### Table of Young's modulus and formation energy for crystals that contain tellurium

The table lists the Young's modulus and formation energy of 11 crystals that contain tellurium. I calculated all values with optB88-vdW in CP2K.

```json
[
  {"crystal": "ZrWTe2S2", "structure": "P-6m2", "Young's modulus (GPa)": 25.71, "formation energy (eV/atom)": -0.6932},
  {"crystal": "Pb4TeSeS2", "structure": "Pm", "Young's modulus (GPa)": 37.24, "formation energy (eV/atom)": -0.6300},
  {"crystal": "Cd4TeSeS2", "structure": "P4mm", "Young's modulus (GPa)": 47.61, "formation energy (eV/atom)": -0.5470},
  {"crystal": "ReTeS", "structure": "R3m", "Young's modulus (GPa)": 52.18, "formation energy (eV/atom)": -0.0694},
  {"crystal": "As2Te2Se", "structure": "R-3m", "Young's modulus (GPa)": 53.62, "formation energy (eV/atom)": -0.0919},
  {"crystal": "PdTe", "structure": "NiAs type", "Young's modulus (GPa)": 57.04, "formation energy (eV/atom)": -0.2516},
  {"crystal": "WMo3Te8", "structure": "P-6m2", "Young's modulus (GPa)": 59.88, "formation energy (eV/atom)": -0.1245},
  {"crystal": "SnPbTeS", "structure": "P4/mmm", "Young's modulus (GPa)": 64.96, "formation energy (eV/atom)": -0.4196},
  {"crystal": "WMoTe2Se2", "structure": "P-6m2", "Young's modulus (GPa)": 68.51, "formation energy (eV/atom)": -0.3331},
  {"crystal": "WTeS", "structure": "P6_3mc", "Young's modulus (GPa)": 84.04, "formation energy (eV/atom)": -0.4407},
  {"crystal": "LiTaTe2", "structure": "P6_3/mmc", "Young's modulus (GPa)": 87.09, "formation energy (eV/atom)": -0.5666}
]
```

- Of the crystals in the table, ReTeS has the highest formation energy, at −0.0694 eV/atom, and ZrWTe2S2 has the lowest formation energy, at −0.6932 eV/atom.
- Across the table, the formation energy and the Young's modulus vary without a clear pattern between them.
- The mean formation energy is −0.4667 eV/atom for the 6 crystals that contain sulfur and −0.2735 eV/atom for all other crystals in the table.